Table of sheets that contain bromine with ionisation energy and minimum direct gap

Below are 10 sheets that contain bromine with their ionisation energy and minimum direct gap. All values are calculated: HSE06@PBE, run in GPAW. All structures had been relaxed with rev-vdW-DF2 first.

```
crystal                                 form  ionisation energy (eV)  minimum direct gap (eV)
Sn2AsBr                         single layer                   5.324                     1.33
Ge2BrN                              2 layers                   5.481                     1.62
Ge2PBr                              2 layers                   5.723                     1.72
GaSBr                           single layer                   6.962                     2.39
Al2InTlBr8                          2 layers                   6.728                     3.01
InBr                            single layer                   5.497                     3.23
SnPbBr4                         single layer                   7.029                     3.49
PbBr2       turned 180°, Br over a deeper Br                   7.571                     3.60
CdPbBr4                         single layer                   7.338                     4.29
PbBrF                           single layer                   7.845                     4.48
```

The minimum direct gap ranges from 1.33 eV for Sn2AsBr to 4.48 eV for PbBrF. The ionisation energy and the minimum direct gap tend to rise together in this table. One exception: GaSBr has a higher ionisation energy than InBr, 6.962 eV against 5.497 eV, but its minimum direct gap is smaller, 2.39 eV against 3.23 eV.